**Films with (010) faces that contain tin: ionisation energy, minimum direct gap and electron affinity**

The following table collects ionisation energy, minimum direct gap and electron affinity for 16 films with (010) faces that contain tin. These are calculated values, obtained with HSE06@PBE using GPAW. Before these calculations, the structures had been relaxed with another method, PBEsol.

| crystal | crystal structure | film | ionisation energy (eV) | minimum direct gap (eV) | electron affinity (eV) |
|---|---|---|---|---|---|
| GeSnO4(010) | P2_1/c | 7.4 Å | 8.71 | 2.6 | 6.197 |
| Mg2SnO4(010) | Pbam | 14.7 Å | 7.99 | 4.8 | 3.315 |
| Hf3Sn3S4O8(010) | – | 7 Å, S at the surface | 7.28 | 2.4 | 5.044 |
| Cd2SnO4(010) | Pbam | 5.0 Å | 6.89 | 2.2 | 4.657 |
| SrSnS3(010) | Pnma | 5.8 Å | 6.84 | 2.6 | 4.235 |
| CdGeSnO4(010) | – | 10 Å, Ge at the surface | 6.75 | 3.1 | 4.460 |
| Sn2S3(010) | Pnma | 7.6 Å | 6.27 | 2.5 | 3.802 |
| MgSnO2(010) | P2_1/m | 7.0 Å | 5.33 | 2.7 | 2.599 |
| Si4GeSn(010) | Imm2 | 4.0 Å, H-capped | 5.16 | 2.3 | 2.869 |
| Si2Sn(010) | Imm2 | 6.1 Å, H-capped | 5.14 | 1.7 | 3.426 |
| Ge4SnTe5(010) | Cm | 6.3 Å | 4.77 | 0.7 | 4.123 |
| Si3Ge2Sn(010) | Imm2 | 8.1 Å, H-capped | 4.76 | 1.5 | 3.230 |
| Ge2SnC3(010) | Imm2 | 20.0 Å, H-capped | 4.73 | 2.4 | 2.347 |
| Sn2TeS(010) | Cm | 8.5 Å | 4.70 | 1.2 | 3.607 |
| Si5Sn(010) | Imm2 | 11.9 Å, H-capped | 4.62 | 1.2 | 3.387 |
| Ge4Sn2Te3Se3(010) | Cm | 18.8 Å | 4.56 | 0.7 | 3.984 |

On average, the minimum direct gap is 0.9 eV for the 3 crystals that contain tellurium and 2.5 eV for the rest. If we compare the minimum direct gap with the ionisation energy, we see a general tendency for a larger minimum direct gap to come with a higher ionisation energy. An exception is MgSnO2(010). Its minimum direct gap (2.7 eV) is larger than that of Hf3Sn3S4O8(010) (2.4 eV), while its ionisation energy (5.33 eV) is lower than that of Hf3Sn3S4O8(010) (7.28 eV).